Calculated distance to the site's neighbours and change in volume per atom of lithium-doped crystals

Below are the distance to the site's neighbours and change in volume per atom of 10 lithium-doped crystals. All values come from MACE-MPA-0 calculations run in MACE.

| crystal | crystal structure | defect | mean distance to neighbours (Å) | change in volume (%) |
|---|---|---|---|---|
| ZnS | R3m | Li-doped, cell of 30 atoms | 2.399 | 1.075 |
| B | R-3m | Li-doped, cell of 48 atoms | 2.088 | 0.096 |
| ZnAg6Si | Pmm2 | Li-doped, cell of 32 atoms | 2.837 | -0.053 |
| PtTe | NiAs type | Li-doped, cell of 32 atoms | 2.897 | -0.103 |
| Mg7Ti | P-6m2 | Li-doped, cell of 24 atoms | 3.133 | -0.435 |
| MgZn3O4 | P3m1 | Li-doped, cell of 32 atoms | 2.016 | -0.609 |
| V2Zn3O8 | Cmce | Li-doped, cell of 26 atoms | 2.186 | -0.862 |
| Na4MgAu | I422 | Li-doped, cell of 24 atoms | 2.727 | -1.226 |
| Cd3Te2Se | C222 | Li-doped, cell of 24 atoms | 2.775 | -1.585 |
| Ga2NiO4 | R3m | Li-doped, cell of 28 atoms | 1.963 | -1.659 |

- Of all entries, Li-doped ZnS has the largest change in volume per atom (1.075 %) and Li-doped Ga2NiO4 the smallest (-1.659 %).
- The distance to the site's neighbours and the change in volume per atom show no clear relation in this table.
- Splitting the table gives a mean change in volume per atom of -1.043 % for the 3 crystals that contain oxygen and -0.319 % for all others.